**Longitudinal speed of sound, mean nearest-neighbour distance and shear modulus calculated for crystals of space group Pm**

The longitudinal speed of sound, mean nearest-neighbour distance and shear modulus of 9 crystals of space group Pm are listed in the table below. All values were calculated at the MACE-MPA-0+D3(BJ) level with MACE 0.3.16.

```
crystal         longitudinal speed of sound (km/s)  mean nearest-neighbour distance (Å)  shear modulus (GPa)
Zn5Hg3O8                                     4.249                                2.036                23.28
Li6AsPO8                                     6.841                                1.753                41.18
Mg2Zn4GaIn3O12                               5.636                                2.004                36.41
Mg2ZnCd5O8                                   4.882                                2.064                23.10
Al3SbAs2                                     5.423                                2.477                30.44
Al2Ga2Sb3P                                   4.689                                2.507                29.13
Mg2Zn3Cd3O8                                  5.253                                2.021                28.77
Sc3SbTe4Se2                                  3.105                                2.805                20.69
Hf3Si3N8                                     5.353                                1.811                33.30
```

The mean nearest-neighbour distance ranges from 1.753 Å for Li6AsPO8 to 2.805 Å for Sc3SbTe4Se2. On the whole, crystals with a larger mean nearest-neighbour distance are found to have a lower longitudinal speed of sound. Contrary to this tendency, Al3SbAs2 has a larger mean nearest-neighbour distance than Zn5Hg3O8 (2.477 Å against 2.036 Å), while its longitudinal speed of sound is higher (5.423 km/s against 4.249 km/s).